This table reports calculated mean nearest-neighbour distance, formation energy and density for 17 crystals that contain oxygen. The calculations used MACE-MPA-0+D3(BJ) in MACE 0.3.16.

```
crystal             structure  mean nearest-neighbour distance (Å)  formation energy (eV/atom)  density (g/cm³)
HgO                    P3_221                                2.077                     -0.4635           10.677
Lu2GaInO6               P-3m1                                2.138                     -2.6635            7.827
La2ZnSnO6              P4/mmm                                2.136                     -2.5952            7.143
Y2ZrPbO6                  R32                                2.135                     -2.9508            6.372
ZnCdGeO4                 Pmma                                1.964                     -1.5548            6.222
ZrGeO4                 I4_1/a                                1.850                     -2.7747            5.895
ZrHfTi2O8               I-4m2                                1.859                     -3.3485            5.524
YAlO3        cubic perovskite                                1.995                     -3.4593            5.438
Sr2NbAlO6               Fm-3m                                2.090                     -3.2076            5.431
Ca4Bi2O                I4/mmm                                2.696                     -1.6305            5.395
BaCaTi2O6                Imm2                                2.051                     -3.3105            5.020
Y2ScAlO6                P-6m2                                2.015                     -3.6006            4.507
MgSiO3                   Cmcm                                1.852                     -2.8373            4.050
ScHO2                    R-3m                                1.436                     -2.7877            3.223
ZrSiO4                 Pmc2_1                                1.762                     -3.1144            2.877
Na2BH4ClO4             P4/nmm                                1.369                     -1.7976            2.128
Na2AlH4ClO4            P4/nmm                                1.391                     -1.8825            2.071
```

With -0.4635 eV/atom, HgO shows the highest formation energy of the crystals listed, whereas Y2ScAlO6 shows the lowest formation energy, -3.6006 eV/atom. Sorting the crystals by formation energy does not produce any clear ordering in density. The mean formation energy is -3.3369 eV/atom among the 3 crystals that contain yttrium and -2.4263 eV/atom among the remainder.